# Calculated density of states near the Fermi level and maximum atomic spin moment of point defects in crystals that contain aluminium

Listed below are 11 point defects in crystals that contain aluminium with their density of states near the Fermi level and maximum atomic spin moment. All values were computed with PBEsol using VASP.

| crystal | crystal structure | defect | DOS within 0.4 eV of the Fermi level (states/eV per atom) | max. spin moment of an atom (μB) |
|---|---|---|---|---|
| Ti2NbAl9 | C2/m | Mn-doped, cell of 36 atoms | 0.36 | 2.1 |
| AlFe2O4 | spinel | Ti-doped, cell of 28 atoms | 0.45 | 3.8 |
| Al5Co2 | P6_3/mmc | Co-on-Al antisite (next to 8 Al and 4 Co), cell of 28 atoms | 0.50 | 1.0 |
| Al5CoW2 | P4/mmm | Cd-doped, cell of 32 atoms | 0.51 | 1.3 |
| MnAlGe | P4/nmm | 25% Mg | 0.51 | 2.1 |
| ZrVAl6 | P4/mmm | Al-on-V antisite, cell of 32 atoms | 0.51 | 1.2 |
| Al2Cu3Pt5 | C2/m | Co-doped, cell of 30 atoms | 0.54 | 1.6 |
| Al4CoRu | R-3m | Co-on-Al antisite (10-fold site), cell of 24 atoms | 0.58 | 1.2 |
| ThCr4Al8 | I4/mmm | Th-on-Al antisite (12-fold site), cell of 26 atoms | 0.76 | 0.0 |
| AlCo | NiAs type | 25% In | 0.87 | 0.7 |
| AlNi3 | Cu3Au type | 11.1% Ge | 0.96 | 0.2 |

Crystals with a higher density of states near the Fermi level tend to have a smaller maximum atomic spin moment. The trend does not hold for Co-doped Al2Cu3Pt5 against the Co-on-Al antisite in Al5Co2. Although Co-doped Al2Cu3Pt5 has a higher density of states near the Fermi level, 0.54 states/eV per atom compared with 0.50 states/eV per atom, its maximum atomic spin moment of 1.6 μB is larger than the 1.0 μB of the Co-on-Al antisite in Al5Co2.